Table of electron affinity, band gap and ionisation energy for films that contain magnesium

This table holds calculated electron affinity, band gap and ionisation energy for 7 films that contain magnesium. I ran the calculations in CP2K at the LDA level. The structures used here were relaxed beforehand with HSE06.

| crystal | crystal structure | film | electron affinity (eV) | band gap (eV) | ionisation energy (eV) |
|---|---|---|---|---|---|
| MgTe(11-20) | NiAs type | 10.5 Å | 5.0 | 0.78 | 5.750 |
| Mg2ZnCdO4(11-20) | P3m1 | 8.3 Å | 4.4 | 1.36 | 5.788 |
| MgHgTe2(110) | I-42d | 9.1 Å | 4.1 | 1.46 | 5.565 |
| MgVO3(010) | Cmcm | 20.3 Å | 4.0 | 0.46 | 4.511 |
| Mg2CdSeS2(010) | Cmc2_1 | 7.1 Å | 4.0 | 2.35 | 6.350 |
| Mg3N2(10-10) | P6_3/mmc | 9.0 Å | 3.3 | 0.39 | 3.660 |
| MgNiO3(0001) | R-3 | 4.5 Å | 3.2 | 1.25 | 4.481 |

In this table the largest band gap belongs to Mg2CdSeS2(010), with 2.35 eV, and the smallest band gap to Mg3N2(10-10), with 0.39 eV. Crystals with a larger band gap mostly have a higher ionisation energy as well. One deviation concerns MgHgTe2(110) and MgTe(11-20): with 1.46 eV against 0.78 eV, MgHgTe2(110) has the larger band gap, yet its ionisation energy, 5.565 eV, is lower than the 5.750 eV of MgTe(11-20).